Using PBEsol as implemented in GPAW 26.7.0, the formation energy, volume per atom and density of 8 crystals that contain selenium were calculated. The results are shown below. The column for mean atomic mass needs no calculation, since it follows from the chemical formula.

| crystal | mean atomic mass (u) | formation energy (eV/atom) | volume per atom (Å³) | density (g/cm³) |
|---|---|---|---|---|
| HgSnPb2Te3Se (Pm) | 149 | −0.2847 | 30.729 | 8.07 |
| Ag2HgSnSe3S (Cm) | 101 | −0.2200 | 26.462 | 6.31 |
| InGeBiSe4 (I-4m2) | 102 | −0.2608 | 25.330 | 6.67 |
| InSe (rock salt) | 97 | −0.4355 | 24.358 | 6.61 |
| Na2CdSnSe4 (C2/m) | 74 | −0.7041 | 23.735 | 5.19 |
| Mg2AlCuSe4 (I-42m) | 57 | −0.8917 | 23.688 | 3.99 |
| Zn8Se3S5 (P3m1) | 58 | −0.7572 | 20.332 | 4.70 |
| Co3Sn2SeS (R3m) | 75 | −0.3642 | 15.493 | 8.04 |

HgSnPb2Te3Se shows the largest volume per atom in the table (30.729 Å³), while the smallest belongs to Co3Sn2SeS (15.493 Å³). Taken as a whole, the table shows a tendency for the volume per atom to be larger in crystals whose mean atomic mass is higher. For Co3Sn2SeS (mean atomic mass 75 u, volume per atom 15.493 Å³) and Mg2AlCuSe4 (mean atomic mass 57 u, volume per atom 23.688 Å³), the tendency fails: the higher mean atomic mass belongs to Co3Sn2SeS, yet its volume per atom is smaller. Averaged over the 3 crystals that contain sulfur, the volume per atom is 20.762 Å³, compared with 25.568 Å³ for the rest.